Computed bulk modulus, density and Debye temperature of selected crystals that contain cobalt

Calculated values of bulk modulus, density and Debye temperature for 7 crystals that contain cobalt follow. Method: PET-OMat-S. Program: UPET 0.3.1. Unlike the other columns, the mean atomic mass follows directly from the formula.

| crystal | structure | bulk modulus (GPa) | density (g/cm³) | mean atomic mass (u) | elastic Debye temperature (K) |
|---|---|---|---|---|---|
| ZnCo3F8 | P2/m | 97 | 4.5 | 32.8 | 408 |
| Al6Co2Ni | P-31m | 115 | 4.6 | 37.6 | 451 |
| Al4CoNiRu2 | R-3m | 185 | 7.0 | 53.5 | 556 |
| Al3InCo2Ni2 | I4mm | 152 | 7.0 | 53.9 | 419 |
| TiCo6Si3Ge3 | P-6m2 | 185 | 7.3 | 54.1 | 566 |
| MnFe4Co3 | Pm | 158 | 8.2 | 56.9 | 472 |
| Co6WMo | P-6m2 | 242 | 11.5 | 79.2 | 498 |

Where the bulk modulus is higher, the Debye temperature is usually higher too. Compare Co6WMo and TiCo6Si3Ge3: bulk modulus 242 GPa against 185 GPa, Debye temperature 498 K against 566 K. Despite the higher bulk modulus, Co6WMo has the lower Debye temperature.